# Crystals of space group R3m, volume per atom, elastic constant C44, shear modulus and bulk modulus from calculation

The table lists the volume per atom, elastic constant C44, shear modulus and bulk modulus of 11 crystals of space group R3m, calculated with PET-OMat-S in UPET.

| crystal | volume per atom (Å³) | C44 (GPa) | shear modulus (GPa) | bulk modulus (GPa) |
|---|---|---|---|---|
| TiNbAsC | 14.14 | 88.8 | 76.3 | 176 |
| Zn2TeSe | 26.59 | 19.9 | 23.1 | 48 |
| MnCdSe2 | 27.75 | 11.4 | 12.8 | 46 |
| Y3Sc3InN7 | 13.09 | 98.5 | 110.1 | 167 |
| Ga4SbAs2P | 24.56 | 32.0 | 35.3 | 56 |
| GaIn3Sb4 | 34.97 | 15.9 | 18.1 | 38 |
| ZrNbSiGe | 18.82 | 93.7 | 46.0 | 126 |
| Be5Hg2TeS6 | 18.75 | 28.3 | 32.6 | 66 |
| Li4CuAuSb2 | 16.97 | 18.4 | 19.7 | 54 |
| CoIr2Ru2 | 13.60 | 152.8 | 177.1 | 277 |
| GaInBiAs | 31.55 | 19.7 | 22.6 | 41 |

GaIn3Sb4 has the largest volume per atom in the table (34.97 Å³), and Y3Sc3InN7 has the smallest volume per atom (13.09 Å³). Crystals with a larger volume per atom tend to have a lower bulk modulus. Compared with Li4CuAuSb2, ZrNbSiGe has a larger volume per atom (18.82 Å³ against 16.97 Å³), while its bulk modulus is higher (126 GPa against 54 GPa). Mean volume per atom: 30.36 Å³ for the 3 crystals that contain gallium, 18.71 Å³ for the rest.